## Calculated work function and density of states near the Fermi level for films with (100) faces

This table covers work function and density of states near the Fermi level for 8 films with (100) faces. The numbers come from calculations. They were run in VASP with PBE. The geometries were not relaxed in this step. They had been relaxed with PBEsol before.

```
crystal           crystal structure                     film  work function (eV)  DOS within 0.2 eV of the Fermi level (states/eV per atom)
Si2GeC(100)                   P-4m2                    5.2 Å               4.724                                                       0.35
Nb3Si3SnAs2(100)                  –  10 Å, Sn at the surface               4.390                                                       0.50
RhO2(100)                    rutile                    8.9 Å               6.323                                                       0.88
TiWSi2(100)                    Imm2                    9.3 Å               3.913                                                       0.53
V5Se2O8(100)                      –  11 Å, Se at the surface               5.116                                                       0.46
HfCo2Si2(100)                I4/mmm                    7.4 Å               4.574                                                       0.96
YAlSi(100)                     Cmcm                    6.0 Å               3.432                                                       0.47
NiPdGe2(100)                 Pmn2_1                    8.8 Å               4.587                                                       0.49
```

In this set, the density of states near the Fermi level does not follow the work function in any clear way. HfCo2Si2(100) and NiPdGe2(100) have nearly the same work function: 4.574 eV and 4.587 eV. Their density of states near the Fermi level differs clearly: 0.96 states/eV per atom and 0.49 states/eV per atom. The top value of the density of states near the Fermi level belongs to HfCo2Si2(100): 0.96 states/eV per atom. The bottom value belongs to Si2GeC(100): 0.35 states/eV per atom.